Below are 9 crystals of two elements. For each, density of states near the Fermi level and Fermi velocity were computed with r2SCAN in GPAW. The geometries come from an earlier relaxation with PBE.

| crystal | DOS within 0.2 eV of the Fermi level (states/eV per atom) | mean Fermi velocity (×10⁵ m/s) |
|---|---|---|
| BeCo (CsCl type) | 0.886 | 3.63 |
| Ta2Cu (P4/mmm) | 0.603 | 4.62 |
| AlSb (P4/mmm) | 0.519 | 13.22 |
| InSb (P4/mmm) | 0.492 | 9.89 |
| GaSb (P4/mmm) | 0.444 | 10.74 |
| In2Pt (antifluorite) | 0.376 | 11.64 |
| NbZn3 (Cu3Au type) | 0.337 | 5.61 |
| ZnNi (P4/mmm) | 0.303 | 7.21 |
| MnO2 (fluorite) | 0.299 | 3.46 |

The highest Fermi velocity belongs to AlSb (13.22 ×10⁵ m/s), and the lowest Fermi velocity to MnO2 (3.46 ×10⁵ m/s). No clear link between Fermi velocity and density of states near the Fermi level appears here. Split the table. The 3 crystals that contain antimony average 11.28 ×10⁵ m/s in Fermi velocity, the remaining ones 6.03 ×10⁵ m/s.